Band gap, electron affinity and ionisation energy for a set of films with (11-20) faces

Calculations with PBE, carried out in CP2K, provide the band gap, electron affinity and ionisation energy of the 13 films with (11-20) faces listed in the table below. Prior to these calculations, the crystal structures were relaxed with PBEsol.

```
crystal           crystal structure              film  band gap (eV)  electron affinity (eV)  ionisation energy (eV)
La2ScAlO6(11-20)                R-3             5.6 Å            3.9                     1.9                    5.82
CsBiF6(11-20)                   R-3             8.0 Å            3.2                     6.5                    9.70
Zn4CdSe5(11-20)                 R3m             4.0 Å            2.4                     3.3                    5.70
Cd2TeSe(11-20)                 P3m1             4.4 Å            2.4                     3.1                    5.49
Zn3CdHgS5(11-20)                R3m             7.8 Å            1.8                     4.2                    5.98
Al2Ga3P4N(11-20)                R3m             7.5 Å            1.5                     4.1                    5.63
ZnHgSeS(11-20)                  R3m             8.1 Å            1.3                     4.5                    5.71
CdPb3Te4(11-20)                R-3m             4.5 Å            1.1                     3.4                    4.48
ScInSe3(11-20)             P6_3/mmc             8.6 Å            1.1                     4.2                    5.26
GeSn2Te2S(11-20)               P3m1             4.2 Å            1.0                     3.7                    4.72
BaSrHgAs2(11-20)               P3m1             4.6 Å            0.8                     3.1                    3.90
Ge(11-20)                       R-3  11.1 Å, H-capped            0.3                     4.0                    4.32
B2PN(11-20)                     R3m             7.2 Å            0.2                     4.8                    5.03
```

Among these crystals, the ionisation energy is highest for CsBiF6(11-20) (9.70 eV) and lowest for BaSrHgAs2(11-20) (3.90 eV). In most cases, a higher ionisation energy is accompanied by a larger band gap.

ZnHgSeS(11-20) departs from this tendency: its ionisation energy is higher than that of Cd2TeSe(11-20) (5.71 eV against 5.49 eV), yet its band gap is smaller (1.3 eV against 2.4 eV). The same irregularity appears for B2PN(11-20) relative to CdPb3Te4(11-20). Here B2PN(11-20) has the higher ionisation energy of the two, with 5.03 eV against 4.48 eV, and yet its band gap is smaller, amounting to 0.2 eV as against 1.1 eV for CdPb3Te4(11-20).